Maximum atomic spin moment and formation energy of crystals of four elements from calculation

Listed below are 13 crystals of four elements with their maximum atomic spin moment and formation energy, all calculated with PBEsol in GPAW.

| crystal | max. spin moment of an atom (μB) | formation energy (eV/atom) |
|---|---|---|
| Li2MnSnS4 (Pc) | 4.05 | -0.820 |
| MnFe2Ni5Pd4 (Pmm2) | 3.56 | -0.076 |
| MnCoAgGe (F-43m) | 3.29 | 0.216 |
| FeNiHgPb (P4mm) | 2.56 | 0.389 |
| MnGaFeBi (Pmn2_1) | 2.45 | 0.181 |
| Ti2FeSeS2 (C2) | 2.38 | -1.010 |
| ZrMn6Al3As3 (P-6m2) | 1.93 | -0.344 |
| CoNiRhRu (Pc) | 1.75 | 0.099 |
| InFe4AuSe8 (F-43m) | 0.90 | -0.236 |
| AlCoNiCu (I-4m2) | 0.72 | -0.201 |
| CaTiCuH6 (F-43m) | 0.69 | -0.037 |
| CaCoNiSb2 (I-4m2) | 0.55 | -0.408 |
| Ti2Nb2Cu5Ag (P4mm) | 0.19 | 0.029 |

In this set, knowing the formation energy of a crystal says little about its maximum atomic spin moment. Calculations like these say nothing about whether all the crystals can be made. Some of them exist only on paper.